Here are 6 crystals of three elements with their band gaps. The values come from PBEsol+D3 calculations run in SIESTA. Before these calculations, the structures had been relaxed with PBE. The mean atomic mass is simply taken from each formula and isn't part of the calculated results.

| crystal | structure | band gap (eV) | mean atomic mass (u) |
|---|---|---|---|
| MgSiN2 | Pna2_1 | 3.99 | 20.1 |
| Si3Ge3N8 | R3 | 2.86 | 29.6 |
| Zn5CdS6 | P3m1 | 1.58 | 52.6 |
| Ga2SbAs | Pmm2 | 0.00 | 84.0 |
| Zn3CdO4 | P3m1 | 0.18 | 46.6 |
| MgGa2O4 | spinel | 2.98 | 32.5 |

The largest band gap belongs to MgSiN2 (3.99 eV), the smallest to Ga2SbAs (0.00 eV). Band gap and mean atomic mass tend to move in opposite directions here. The crystals with a larger band gap mostly show a lower mean atomic mass. This does not hold for Zn5CdS6 and Zn3CdO4, though: the band gap of Zn5CdS6 is larger (1.58 eV compared with 0.18 eV), yet its mean atomic mass is higher than that of Zn3CdO4 (52.6 u compared with 46.6 u).